For 15 crystals that contain chlorine, I give the Debye temperature, band gap and density below. These are calculated values, obtained with LDA as implemented in SIESTA.

| crystal | elastic Debye temperature (K) | band gap (eV) | density (g/cm³) |
|---|---|---|---|
| LiCl (rock salt) | 478.9 | 6.730 | 2.29 |
| Li3BrCl2 (I4/mmm) | 388.8 | 5.903 | 2.83 |
| NaLiCl2 (P4/mmm) | 382.1 | 5.650 | 2.28 |
| MgCl2 (Pnnm) | 366.7 | 4.811 | 2.57 |
| Li6IBrCl4 (Cmmm) | 352.6 | 5.183 | 3.00 |
| Li3ICl2 (I4/mmm) | 318.6 | 4.549 | 3.16 |
| BaSr3Cl8 (Pm-3m) | 232.2 | 5.269 | 3.45 |
| CsCdCl3 (cubic perovskite) | 231.7 | 1.617 | 4.31 |
| Pd2NCl (P-4m2) | 218.8 | 0.000 | 7.50 |
| Ba3SrCl8 (Pm-3m) | 215.7 | 5.290 | 3.70 |
| BaCl2 (fluorite) | 203.2 | 5.628 | 3.78 |
| Cu4ICl3 (P-43m) | 184.2 | 1.014 | 5.07 |
| Cu4BrCl3 (P-43m) | 179.4 | 1.047 | 4.86 |
| Cu4Br3Cl (P-43m) | 169.9 | 0.979 | 5.37 |
| Pt2NCl (P-4m2) | 160.8 | 0.000 | 12.45 |

LiCl has the highest Debye temperature here (478.9 K), while Pt2NCl has the lowest (160.8 K). On the whole, a higher Debye temperature mostly comes with a lower density here.

I note an exception in Pd2NCl and Cu4BrCl3. The Debye temperature is 218.8 K for Pd2NCl and 179.4 K for Cu4BrCl3, and the density is 7.50 g/cm³ and 4.86 g/cm³, so the density of Pd2NCl is higher. The 5 crystals that contain lithium have a mean Debye temperature of 384.2 K. The others average 216.3 K. Calculated with LDA, band gaps tend to come out smaller than measured.